A survey of band gaps in crystals with the wurtzite structure

For 10 crystals with the wurtzite structure, we collect here the band gaps as calculated with PBE+D3(BJ) using GPAW 26.7.0. The geometries were taken from an earlier relaxation carried out with PBE. The mean atomic mass is included for reference. It follows from the formula and is not an outcome of the calculations.

```
crystal	band gap (eV)	mean atomic mass (u)
InP	0.495	72.90
AlAs	1.708	50.95
GaAs	0.209	72.32
MgTe	2.387	75.95
GaP	1.331	50.35
ZnS	2.066	48.72
AlSb	0.993	74.37
CdTe	0.639	120.00
GeC	2.354	42.32
ZnO	0.726	40.69
```

Of all entries, MgTe shows the largest band gap, 2.387 eV, and GaAs the smallest, 0.209 eV. Within this table, the band gap and the mean atomic mass show no clear relation to each other. One should expect the band gaps from PBE+D3(BJ) to fall below measured ones in most cases.